**Density of states near the Fermi level and Fermi velocity of crystals of four elements**

The following table holds calculated values. It gives the density of states near the Fermi level and Fermi velocity for 9 crystals of four elements. The calculations used rSCAN in VASP. The geometries come from an earlier relaxation with PBEsol, a separate method. The mean atomic mass is fixed by the composition. It was not calculated.

| crystal | structure | DOS within 0.2 eV of the Fermi level (states/eV per atom) | mean Fermi velocity (×10⁵ m/s) | mean atomic mass (u) |
|---|---|---|---|---|
| CsGaTeO | Pmm2 | 0.174 | 9.6 | 86.56 |
| SiSnPbC | P3m1 | 0.285 | 8.4 | 91.50 |
| CdHgTeSe | Amm2 | 0.191 | 7.8 | 129.89 |
| GeSnPbC | Pmm2 | 0.303 | 6.9 | 102.64 |
| ZrGeSnC | Pmm2 | 0.459 | 4.7 | 73.64 |
| TaNbCN | P3m1 | 0.388 | 4.7 | 74.97 |
| ZrTaZnPt | P4mm | 0.832 | 4.2 | 133.16 |
| TiSiSnC | Pmm2 | 0.418 | 3.8 | 51.67 |
| ZrVSiGe | Pmm2 | 0.776 | 3.3 | 60.72 |

In most cases, the crystal with the higher density of states near the Fermi level has the lower Fermi velocity. Compare SiSnPbC with CdHgTeSe. The density of states near the Fermi level is higher for SiSnPbC (0.285 states/eV per atom against 0.191 states/eV per atom). The Fermi velocity is higher for SiSnPbC (8.4 ×10⁵ m/s against 7.8 ×10⁵ m/s). This runs against the tendency. The highest density of states near the Fermi level belongs to ZrTaZnPt. The lowest density of states near the Fermi level belongs to CsGaTeO. 3 crystals in the table contain zirconium. Their mean density of states near the Fermi level is 0.689 states/eV per atom. The mean for the other crystals is 0.293 states/eV per atom.

Not every crystal here has necessarily been made. The calculations cannot tell us which ones can be. Some exist only on paper.